**Density, formation energy and volume per atom, calculated for crystals of space group P4/mmm**

The table gives density, formation energy and volume per atom for 12 crystals of space group P4/mmm, calculated with PET-OMAD-S in UPET.

```
crystal   density (g/cm³)  formation energy (eV/atom)  volume per atom (Å³)
Rb2PtCl4              3.8                     -1.3817                  31.6
Sr6CSN2               4.1                     -0.3936                  24.3
CsGeIBr2              4.7                     -1.1463                  35.0
AlIn3                 6.6                      0.0863                  23.4
BiSe3                 7.4                      0.1456                  24.9
ZnHgS2                7.5                     -0.2485                  18.2
CdPbTe2               7.9                     -0.2792                  30.3
CdCu2Ag               9.8                      0.0599                  14.7
Al2PtRh              10.7                     -1.0163                  13.7
TiTaN2               10.7                     -1.5523                   9.9
Cu2AgPt              13.2                     -0.0481                  13.5
LaZnPt2              13.2                     -0.7314                  18.6
```

Formation energy and density show no clear relation in this table. The formation energy is highest for BiSe3 and lowest for TiTaN2.